### Mean nearest-neighbour distance and surface energy of films with (10-10) faces

The table lists mean nearest-neighbour distance and surface energy for 7 films with (10-10) faces, calculated with SevenNet-0+D3(BJ) in SevenNet.

\begin{tabular}{lrrrr}
\hline
crystal & crystal structure & film & mean nearest-neighbour distance (Å) & surface energy (J/m²) \\
\hline
CdTe(10-10) & wurtzite & 16.2 Å & 2.7969 & 0.315 \\
ZnTe(10-10) & wurtzite & 3.7 Å & 2.5849 & 0.334 \\
AlAs(10-10) & wurtzite & 6.9 Å & 2.4110 & 0.741 \\
MgO(10-10) & wurtzite & 14.3 Å & 1.9420 & 1.631 \\
BP(10-10) & wurtzite & 11.1 Å & 1.9134 & 1.568 \\
SiGe2Pb3C6(10-10) & P31m & 5.2 Å & 1.9015 & 0.564 \\
AlN(10-10) & wurtzite & 5.4 Å & 1.7860 & 2.391 \\
\hline
\end{tabular}

The largest value of mean nearest-neighbour distance is found for CdTe(10-10), the smallest for AlN(10-10). The two values are 2.7969 Å and 1.7860 Å. In general, where the surface energy is higher, the mean nearest-neighbour distance is smaller. Compare MgO(10-10) (surface energy 1.631 J/m², mean nearest-neighbour distance 1.9420 Å) with SiGe2Pb3C6(10-10) (surface energy 0.564 J/m², mean nearest-neighbour distance 1.9015 Å). Here the crystal with the higher surface energy has the larger mean nearest-neighbour distance.